The band gaps of crystals of space group I-42m

Here are the band gaps I calculated for 12 crystals of space group I-42m, using HSE06@PBE as implemented in GPAW 26.7.0. For the structures, I took the ones previously relaxed with PBEsol. I included the mean atomic mass, though it comes from the formula alone and not from the calculations.

| crystal | mean atomic mass (u) | band gap (eV) |
|---|---|---|
| KAg2SbTe4 | 110.9 | 0.797 |
| NaLaPb2O6 | 67.2 | 0.812 |
| AlGa2InAs4 | 72.6 | 1.232 |
| CdAg2SiSe4 | 84.0 | 1.345 |
| Cd4TeSeS2 | 90.0 | 1.461 |
| In2CdSe4 | 94.0 | 1.485 |
| Zr3HfS8 | 59.1 | 1.968 |
| AlGa3P4 | 45.0 | 2.277 |
| LiGa2AgS4 | 47.8 | 2.597 |
| NaLaGe2O6 | 40.3 | 2.774 |
| GaAl3N4 | 25.8 | 4.662 |
| SrHfAl2O6 | 41.6 | 5.057 |

The band gap and the mean atomic mass broadly run against each other here, so that a larger band gap usually comes with a lower mean atomic mass. An example that does not follow the pattern is In2CdSe4, whose band gap of 1.485 eV exceeds the 0.812 eV of NaLaPb2O6, while the mean atomic mass of In2CdSe4 (94.0 u) is higher than that of NaLaPb2O6 (67.2 u). I also found Cd4TeSeS2 and AlGa2InAs4 running the other way. The band gap of Cd4TeSeS2 is larger than that of AlGa2InAs4, 1.461 eV versus 1.232 eV, and yet the mean atomic mass of Cd4TeSeS2 is higher, at 90.0 u versus 72.6 u. Averaged over the 4 crystals that contain aluminium, the band gap is 3.307 eV, compared with 1.655 eV for the rest.